Here we collect calculated band gaps for 13 crystals with the cubic perovskite structure. The calculations used rSCAN and were run in VASP. We took the structures as relaxed with PBE and did not relax them again. Keep in mind that the mean atomic mass is taken from the formula and is not an outcome of the calculations.

| crystal | mean atomic mass (u) | band gap (eV) |
|---|---|---|
| CsPbF3 | 79.4 | 3.4 |
| YScO3 | 36.4 | 2.8 |
| CaZrO3 | 35.9 | 3.8 |
| CaSnO3 | 41.4 | 2.1 |
| SrNbO3 | 45.7 | 0.0 |
| CaRuO3 | 37.8 | 0.0 |
| HfPbO3 | 86.7 | 2.9 |
| SrTiO3 | 36.7 | 2.2 |
| SnPbO3 | 74.8 | 1.7 |
| CsPbBr3 | 116.0 | 2.1 |
| BaTiO3 | 46.6 | 2.0 |
| NbPbO3 | 69.6 | 0.0 |
| CaHfO3 | 53.3 | 4.2 |

The band gap and the mean atomic mass do not appear to be related in any clear way for these crystals.